### Mean nearest-neighbour distance, band gap and density of crystals that contain carbon

Calculations with PBEsol+D3, run in SIESTA, gave the mean nearest-neighbour distance, band gap and density of 8 crystals that contain carbon, which are listed in the table. The mean atomic mass was taken from the chemical formula and was not calculated.

| crystal | mean atomic mass (u) | mean nearest-neighbour distance (Å) | band gap (eV) | density (g/cm³) |
|---|---|---|---|---|
| CaC2 (I4/mmm) | 21 | 1.708 | 0.885 | 2.311 |
| BaCO3 (R-3c) | 39 | 1.573 | 4.460 | 3.997 |
| SrCO3 (R-3c) | 30 | 1.540 | 4.796 | 3.487 |
| MgCO3 (R-3c) | 17 | 1.457 | 4.933 | 3.035 |
| CaCO3 (R-3c) | 20 | 1.507 | 4.958 | 2.771 |
| CO2 (P3_121) | 15 | 1.399 | 5.971 | 3.424 |
| CO2 (P6_222) | 15 | 1.396 | 6.034 | 3.001 |
| CO2 (P4_12_12) | 15 | 1.380 | 6.303 | 3.276 |

CO2 (P4_12_12) gave the largest band gap of all the crystals listed (6.303 eV), and CaC2 gave the smallest band gap (0.885 eV). The band gap and the mean nearest-neighbour distance mostly ran in opposite directions: crystals with a larger band gap generally showed a smaller mean nearest-neighbour distance. Comparing CaCO3 with MgCO3 went against the tendency: the band gap of CaCO3 was larger (4.958 eV against 4.933 eV), yet its mean nearest-neighbour distance was larger (1.507 Å against 1.457 Å). Along MgCO3 4.933 eV, CaCO3 4.958 eV, SrCO3 4.796 eV, BaCO3 4.460 eV, where only one element changed, going down its group, the band gap showed no steady rise or fall.